**Computed values of volume per atom, density and maximum zone-centre phonon frequency without LO shift for crystals that contain germanium**

In the table that follows, 8 crystals that contain germanium are listed together with their volume per atom, density and maximum zone-centre phonon frequency without LO shift, as calculated with r2SCAN in VASP. It should be borne in mind that the mean atomic mass is determined by the chemical formula alone and was not calculated.

```
crystal,structure,volume per atom (Å³),density (g/cm³),mean atomic mass (u),"max. phonon at Γ, no LO shift (cm⁻¹)"
Hf2GeO6,Immm,10.13,9.573,58,694.3
HfGeO4,Cmmm,10.92,7.984,53,827.5
TiGeO3,cubic perovskite,11.48,4.874,34,582.7
MnCo2Ge,Heusler,11.50,8.862,61,285.6
CaGaGeH,P3m1,17.49,4.353,46,1262.0
SiGe2,P3m1,21.88,4.386,58,408.1
RbGeBr3,cubic perovskite,33.04,3.998,80,83.9
BaMgGe,half-Heusler,33.11,3.917,78,167.2
```

Among the crystals listed, CaGaGeH has the highest maximum zone-centre phonon frequency without LO shift, at 1262.0 cm⁻¹, whereas the lowest maximum zone-centre phonon frequency without LO shift, 83.9 cm⁻¹, belongs to RbGeBr3. As a rule, though not without exceptions, the crystals with the higher mean atomic masses are those with the lower maximum zone-centre phonon frequencies without LO shift. An exception is provided by HfGeO4 and TiGeO3. The mean atomic mass is higher for HfGeO4, at 53 u compared with 34 u, yet the maximum zone-centre phonon frequency without LO shift of HfGeO4 is higher, at 827.5 cm⁻¹ compared with 582.7 cm⁻¹.